# Calculated distance to the site's neighbours and substitution energy for nitrogen-doped crystals that contain carbon

The table below lists 9 nitrogen-doped crystals that contain carbon with their distance to the site's neighbours and substitution energy. All of these values come from PBEsol calculations run in VASP 6.6.1.

```
crystal    crystal structure                                                               defect  mean distance to neighbours (Å)  substitution energy (eV)
Ta2C               CdI2 type                                            N-doped, cell of 27 atoms                           2.1792                    -1.198
TiC                rock salt                                            N-doped, cell of 32 atoms                           2.1412                    -2.418
Si4SnC                  P3m1  N-doped, −1.6% biaxial strain in the (0001) plane, cell of 24 atoms                           2.1328                    -0.800
Ti4AlGaC2              P-6m2                                            N-doped, cell of 32 atoms                           2.0736                    -2.361
Si2GeC                   R3m                                            N-doped, cell of 32 atoms                           2.0425                    -0.262
Ga2CO                   P3m1                                            N-doped, cell of 36 atoms                           1.9683                    -2.261
Si4PbC5                 P3m1                                            N-doped, cell of 30 atoms                           1.9500                    -0.504
TiSiC2                  P3m1  N-doped, −1.5% biaxial strain in the (0001) plane, cell of 32 atoms                           1.9390                    -2.756
TaSi3C4                 P3m1                                            N-doped, cell of 32 atoms                           1.9354                    -1.120
```

If you scan the distance to the site's neighbours column, the top value belongs to N-doped Ta2C with 2.1792 Å and the bottom value to N-doped TaSi3C4 with 1.9354 Å. Sorting by distance to the site's neighbours tells you little about the substitution energy. The two don't follow each other in any obvious way in this set. If we split the table, the 5 crystals that contain silicon average 1.9999 Å in distance to the site's neighbours, and the others average 2.0906 Å. N-doped TiC and N-doped Si4SnC have nearly the same distance to the site's neighbours, 2.1412 Å and 2.1328 Å, but their substitution energy differs clearly: -2.418 eV against -0.800 eV. Each defect is neutral, and its energy is given for atoms exchanged with the pure elements.